**How point defects in crystals that contain nitrogen compare in density of states near the Fermi level, distance to the site's neighbours and change in volume per atom**

What follows are the calculated density of states near the Fermi level, distance to the site's neighbours and change in volume per atom of 9 point defects in crystals that contain nitrogen. The method was r2SCAN, and the program was the unnamed code.

```
crystal     crystal structure                                                               defect  DOS within 0.4 eV of the Fermi level (states/eV per atom)  mean distance to neighbours (Å)  change in volume (%)
Zr4HfC2N3                 R3m                                           Cl-doped, cell of 30 atoms                                                       0.27                           2.5980                 2.988
Hf2CN                    C2/m                                           Cl-doped, cell of 32 atoms                                                       0.24                           2.5323                 2.547
TaWN2                    Pmm2                                           Bi-doped, cell of 24 atoms                                                       0.33                           2.4563                 4.064
HfN                 rock salt                                                             6.25% Cd                                                       0.28                           2.3313                 0.966
Ti4C3N                  Pm-3m                                            S-doped, cell of 32 atoms                                                       0.25                           2.3245                 3.434
TiN                    I4/mmm  S-doped, +0.75% biaxial strain in the (001) plane, cell of 32 atoms                                                       0.40                           2.3149                 1.824
Hf2Ti2NbN5                R3m                                           Sb-doped, cell of 40 atoms                                                       0.38                           2.2981                 2.074
HfTi2CN2                 Imm2                                           Zr-doped, cell of 30 atoms                                                       0.33                           2.2447                 1.785
MoN                  P6_3/mmc                                                                25% W                                                       0.36                           2.1220                 0.488
```

- The change in volume per atom spans a range from 0.488 % for MoN with 25% W to 4.064 % for Bi-doped TaWN2.
- The distance to the site's neighbours and the change in volume per atom mostly move together. A larger distance to the site's neighbours usually comes with a larger change in volume per atom.
- The tendency does not hold for HfN with 6.25% Cd and Sb-doped Hf2Ti2NbN5. Of the two, HfN with 6.25% Cd has the larger distance to the site's neighbours, at 2.3313 Å compared with 2.2981 Å. But its change in volume per atom of 0.966 % is smaller than the 2.074 % of Sb-doped Hf2Ti2NbN5.
- Cl-doped Zr4HfC2N3 and Bi-doped TaWN2 likewise do not fit. The distance to the site's neighbours of Cl-doped Zr4HfC2N3 (2.5980 Å) is larger than that of Bi-doped TaWN2 (2.4563 Å). The change in volume per atom of Cl-doped Zr4HfC2N3 (2.988 %) is nevertheless smaller than that of Bi-doped TaWN2 (4.064 %).
- By distance to the site's neighbours, HfN with 6.25% Cd and S-doped Ti4C3N are close to twins, at 2.3313 Å and 2.3245 Å. By change in volume per atom, they are clearly apart, at 0.966 % and 3.434 %.